# Volumes per atom of crystals that contain silver

For this exercise we take 10 crystals that contain silver and tabulate their volumes per atom, values that were calculated with SevenNet-l3i5 using SevenNet. The mean atomic mass in the table is not a result of the calculations but follows directly from the formula.

```
crystal,mean atomic mass (u),volume per atom (Å³)
K2AgSbBr6 (Fm-3m),79,35.59
Li2AgSbBr6 (Fm-3m),72,34.82
K2NbAgS4 (Fddd),51,29.18
Ag2IBr (C2/m),106,27.37
Al3AgAs2Se2 (P-4m2),62,24.58
NaAgSe (P4/mmm),70,24.27
LiAg2Ge (Heusler),74,16.70
AgPt (R-3m),151,16.56
AlInAg2O4 (C2/m),53,13.35
Ag2PdGeO4 (I-4m2),57,12.65
```

The volume per atom does not follow the mean atomic mass in any obvious way here. The volume per atom ranges from 12.65 Å³ for Ag2PdGeO4 up to 35.59 Å³ for K2AgSbBr6.